## Calculated band gap, volume per atom and density for crystals that contain sodium

Entries: 10 crystals that contain sodium. Columns: band gap, volume per atom and density, as calculated with PBE+D3(BJ) in the unnamed plane-wave code. Mean atomic mass comes from the formula alone, not from the calculations.

```
crystal	band gap (eV)	volume per atom (Å³)	density (g/cm³)	mean atomic mass (u)
NaI4 (P4/mmm)	0.0	39.6	4.45	106.12
NaSe4 (Pmmm)	0.0	24.3	4.63	67.77
NaCl (CsCl type)	4.2	20.3	2.40	29.22
Na2F (CdI2 type)	0.0	18.9	1.90	21.66
Na2AgAsF6 (I4mm)	2.4	17.2	3.31	34.28
Na2AgAsF6 (Fm-3m)	1.9	16.9	3.37	34.28
NaH (rock salt)	3.9	13.1	1.52	12.00
NaF (rock salt)	6.3	12.4	2.81	20.99
NaC8 (P6/mmm)	0.0	10.7	2.06	13.23
NaC12 (P6/mmm)	0.0	9.5	2.25	12.86
```

Across these entries the band gap and the mean atomic mass vary without a clear pattern between them.